## Results for films that contain silicon: density of states near the Fermi level, surface energy and work function

The 11 films that contain silicon in the table below were calculated with PBE in CP2K, and for each we give the density of states near the Fermi level, surface energy and work function.

| crystal | crystal structure | film | DOS within 0.2 eV of the Fermi level (states/eV per atom) | surface energy (J/m²) | work function (eV) |
|---|---|---|---|---|---|
| CaSi(001) | Cmcm | 3.9 Å | 1.21 | 0.9 | 2.9 |
| Ta2Si(101) | I4/mcm | 9.8 Å | 0.83 | 2.6 | 4.1 |
| TiTaSiGe(010) | Cm | 5.4 Å | 0.82 | 1.7 | 4.3 |
| NbPdSi(001) | Pnma | 7.5 Å | 0.84 | 2.2 | 4.3 |
| NbWSi4(010) | Cmmm | 8.0 Å | 0.43 | 2.1 | 4.4 |
| WSiGe(001) | Cmcm | 9.3 Å | 0.58 | 1.9 | 4.6 |
| TaWSi4(010) | Cmmm | 4.0 Å | 1.07 | 2.3 | 4.6 |
| TiReSi(10-10) | P-62m | 7.9 Å | 0.80 | 2.7 | 4.6 |
| LaRu2Si2(101) | I4/mmm | 7.8 Å | 0.79 | 2.0 | 4.7 |
| SiSn2C(11-20) | P3m1 | 5.9 Å | 0.63 | 0.7 | 4.7 |
| RhSi(010) | P2_1/c | 4.6 Å | 0.45 | 1.7 | 4.9 |

In this table, the surface energy shows no clear dependence on the density of states near the Fermi level. Looking at the surface energy, the largest value belongs to TiReSi(10-10) (2.7 J/m²) and the smallest to SiSn2C(11-20) (0.7 J/m²). With a nearly equal density of states near the Fermi level (0.83 states/eV per atom versus 0.82 states/eV per atom), Ta2Si(101) and TiTaSiGe(010) still have a markedly different surface energy, 2.6 J/m² versus 1.7 J/m².